**Computed values of maximum atomic spin moment, formation energy and volume per atom for crystals that contain magnesium**

The following table holds calculated maximum atomic spin moment, formation energy and volume per atom for 16 crystals that contain magnesium. The calculations used PBE+U and were run in VASP.

| crystal | max. spin moment of an atom (μB) | formation energy (eV/atom) | volume per atom (Å³) |
|---|---|---|---|
| Gd6MgSi2S14 (P3) | 6.9 | -1.96 | 21.5 |
| Mg4Ni6SbO12 (P1) | 2.1 | -1.28 | 15.9 |
| GdMgCu5 (Pnma) | 6.9 | -0.19 | 15.8 |
| SrMgCr4O8 (Imm2) | 3.0 | -2.17 | 13.9 |
| Mg4Ni6O13 (Fmm2) | 2.1 | -1.48 | 13.4 |
| MgMnCd3O6 (R-3c) | 3.1 | -1.74 | 12.9 |
| Mg3NiAs2O9 (C2/m) | 1.8 | -2.25 | 12.4 |
| MgZn8CoO10 (P3m1) | 2.7 | -1.85 | 12.4 |
| Mg2CoO3F (Pnma) | 3.0 | -2.50 | 12.3 |
| Gd2MgIrO6 (P2_1/c) | 6.8 | -2.91 | 12.0 |
| Mg2CrGeO5 (P4/nmm) | 3.7 | -2.40 | 11.8 |
| MgCoBO4 (Ccc2) | 2.9 | -2.32 | 11.7 |
| MgCo3Ge2O8 (P-3m1) | 2.7 | -1.91 | 11.4 |
| Mg2Cr3CoO8 (C2/m) | 2.9 | -2.43 | 10.6 |
| Li2MgCr3O8 (R-3m) | 2.2 | -2.30 | 10.4 |
| Mg6MnNiO8 (P4/mmm) | 4.6 | -2.70 | 9.8 |

Of the crystals in the table, Gd6MgSi2S14 has the largest volume per atom, 21.5 Å³, and Mg6MnNiO8 the smallest volume per atom, 9.8 Å³. A higher formation energy is, for the most part, accompanied by a larger volume per atom. Compare Li2MgCr3O8 and Gd2MgIrO6: the first has the higher formation energy, -2.30 eV/atom against -2.91 eV/atom, but its volume per atom is smaller, 10.4 Å³ against 12.0 Å³. The mean volume per atom is 16.4 Å³ for the 3 crystals that contain gadolinium and 12.2 Å³ for the others.